**Crystals that contain tellurium, density of states near the Fermi level and mean nearest-neighbour distance**

This table holds the calculated density of states near the Fermi level and mean nearest-neighbour distance of 8 crystals that contain tellurium. The calculations were done in GPAW 26.7.0 at the r2SCAN+D3(BJ) level.

```
crystal            DOS within 0.2 eV of the Fermi level (states/eV per atom)  mean nearest-neighbour distance (Å)
ReTeS (R3m)                                                            0.740                               2.4879
NbPtTe2Se2 (Pm)                                                        0.581                               2.6130
NbMoTe2Se2 (P3m1)                                                      0.524                               2.6282
ReMoTe4 (Cm)                                                           0.388                               2.6787
TiWTe2Se2 (P-6m2)                                                      0.283                               2.6471
HfTiTe2Se2 (Pm)                                                        0.275                               2.6536
Hf2TeSeS2 (P3m1)                                                       0.208                               2.6341
In2PTe (Imma)                                                          0.194                               2.7548
```

Looking at the density of states near the Fermi level column, the values range from 0.194 states/eV per atom for In2PTe up to 0.740 states/eV per atom for ReTeS. Crystals with a higher density of states near the Fermi level mostly have a smaller mean nearest-neighbour distance. An exception: ReMoTe4 has a density of states near the Fermi level of 0.388 states/eV per atom and Hf2TeSeS2 one of 0.208 states/eV per atom, so the density of states near the Fermi level of ReMoTe4 is higher. Even so, the mean nearest-neighbour distance of ReMoTe4 (2.6787 Å) is larger than that of Hf2TeSeS2 (2.6341 Å).